The table below lists the maximum atomic spin moment and formation energy of 8 crystals that contain silver, all calculated with PBE+U in VASP 6.6.1.

```
crystal	max. spin moment of an atom (μB)	formation energy (eV/atom)
Li2VAgO4 (Pmn2_1)	0.0	-2.08
VAg2OF5 (P3_1)	0.0	-2.12
Ni3Ag2Pb2O6 (P-31m)	1.5	-0.69
TaNi3Ag2O8 (R-3m)	1.7	-1.40
Co2Ag2TeO6 (C2/m)	2.7	-1.18
Co5AgF12 (Cmmm)	2.8	-2.20
LiCrAgF6 (P-31c)	2.9	-2.48
Fe2Ag4O5 (Fddd)	4.2	-0.81
```

Of all the entries, LiCrAgF6 has the lowest formation energy (-2.48 eV/atom), while Ni3Ag2Pb2O6 has the highest (-0.69 eV/atom). If you compare the formation energy column with the maximum atomic spin moment column, there is no clear pattern between them in this set. Splitting the table helps here: 3 crystals contain fluorine, with a mean formation energy of -2.27 eV/atom, while the others average -1.23 eV/atom.

A word of caution: this kind of calculation says nothing about whether each crystal can actually be made, and some are known only on paper.